For 14 crystals of space group Pm-3m that contain carbon, the table shows mean nearest-neighbour distance, elastic constant C44, elastic constant C11 and elastic constant C12. These are results of PBEsol calculations run in VASP 6.6.1.

```json
[
  {"crystal": "Mg3GaC", "mean nearest-neighbour distance (Å)": 2.368, "C44 (GPa)": 43.0, "C11 (GPa)": 138, "C12 (GPa)": 33.5},
  {"crystal": "Lu3InC", "mean nearest-neighbour distance (Å)": 2.555, "C44 (GPa)": 73.7, "C11 (GPa)": 211, "C12 (GPa)": 35.9},
  {"crystal": "Sc3TlC", "mean nearest-neighbour distance (Å)": 2.438, "C44 (GPa)": 83.1, "C11 (GPa)": 232, "C12 (GPa)": 42.4},
  {"crystal": "MgSc3C", "mean nearest-neighbour distance (Å)": 2.476, "C44 (GPa)": 63.0, "C11 (GPa)": 135, "C12 (GPa)": 65.7},
  {"crystal": "Sc3CdC", "mean nearest-neighbour distance (Å)": 2.445, "C44 (GPa)": 66.6, "C11 (GPa)": 143, "C12 (GPa)": 77.7},
  {"crystal": "Ti3AuC", "mean nearest-neighbour distance (Å)": 2.238, "C44 (GPa)": 98.7, "C11 (GPa)": 393, "C12 (GPa)": 80.8},
  {"crystal": "ZrHf3C4", "mean nearest-neighbour distance (Å)": 2.311, "C44 (GPa)": 170.8, "C11 (GPa)": 537, "C12 (GPa)": 107.8},
  {"crystal": "Zr3NbC4", "mean nearest-neighbour distance (Å)": 2.305, "C44 (GPa)": 168.4, "C11 (GPa)": 543, "C12 (GPa)": 112.8},
  {"crystal": "Hf3NbC4", "mean nearest-neighbour distance (Å)": 2.281, "C44 (GPa)": 183.8, "C11 (GPa)": 584, "C12 (GPa)": 117.6},
  {"crystal": "Nb4CN3", "mean nearest-neighbour distance (Å)": 2.198, "C44 (GPa)": 121.9, "C11 (GPa)": 749, "C12 (GPa)": 123.9},
  {"crystal": "ZnCo3C", "mean nearest-neighbour distance (Å)": 1.996, "C44 (GPa)": 97.6, "C11 (GPa)": 491, "C12 (GPa)": 126.2},
  {"crystal": "ZnFe3C", "mean nearest-neighbour distance (Å)": 2.018, "C44 (GPa)": 92.9, "C11 (GPa)": 469, "C12 (GPa)": 129.5},
  {"crystal": "InFe3C", "mean nearest-neighbour distance (Å)": 2.065, "C44 (GPa)": 89.3, "C11 (GPa)": 428, "C12 (GPa)": 131.8},
  {"crystal": "Ni3AgC", "mean nearest-neighbour distance (Å)": 2.047, "C44 (GPa)": 47.6, "C11 (GPa)": 362, "C12 (GPa)": 146.0}
]
```

- A larger mean nearest-neighbour distance tends to go with a lower elastic constant C12, though not in every case.
- Not every pair follows the tendency. MgSc3C has a larger mean nearest-neighbour distance than Mg3GaC (2.476 Å and 2.368 Å), but its elastic constant C12 is higher (65.7 GPa and 33.5 GPa).
- Zr3NbC4 is another exception. It has the larger mean nearest-neighbour distance (2.305 Å against 2.238 Å for Ti3AuC), yet its elastic constant C12 is higher, at 112.8 GPa against 80.8 GPa.
- The smallest mean nearest-neighbour distance is that of ZnCo3C, 1.996 Å. The largest is that of Lu3InC, 2.555 Å.